Films that contain lead compared by minimum direct gap and electron affinity

This memo covers 8 films that contain lead. Their minimum direct gap and electron affinity come from SCAN calculations run in VASP and are given in the table that follows. Before these calculations, all structures had been relaxed with PBE.

| crystal | crystal structure | film | minimum direct gap (eV) | electron affinity (eV) |
|---|---|---|---|---|
| PbCO3(010) | Pnma | 10.5 Å | 3.79 | 3.349 |
| PbS(110) | rock salt | 4.2 Å | 2.17 | 3.062 |
| PbSnS2(11-20) | R-3m | 8.4 Å | 1.44 | 3.414 |
| SnPbSe2(100) | P4/nmm | 6.5 Å | 1.05 | 4.080 |
| Pb4SeS3(10-10) | R-3m | 6.2 Å | 0.55 | 4.333 |
| Ge2PbTe3(11-20) | – | 13 Å, Pb at the surface | 0.50 | 3.701 |
| PbSe(110) | rock salt | 19.8 Å | 0.48 | 4.201 |
| Sn4PbTe5(110) | I4/mmm | 9.7 Å | 0.40 | 3.896 |

Sorting by electron affinity and by minimum direct gap gives broadly opposite orders, since crystals with a larger electron affinity tend to have a smaller minimum direct gap. When Pb4SeS3(10-10) and Sn4PbTe5(110) are compared, the tendency is reversed: Pb4SeS3(10-10) has the larger electron affinity, 4.333 eV against 3.896 eV, yet its minimum direct gap is larger, 0.55 eV against 0.40 eV. The largest minimum direct gap in the table belongs to PbCO3(010), and the smallest minimum direct gap belongs to Sn4PbTe5(110).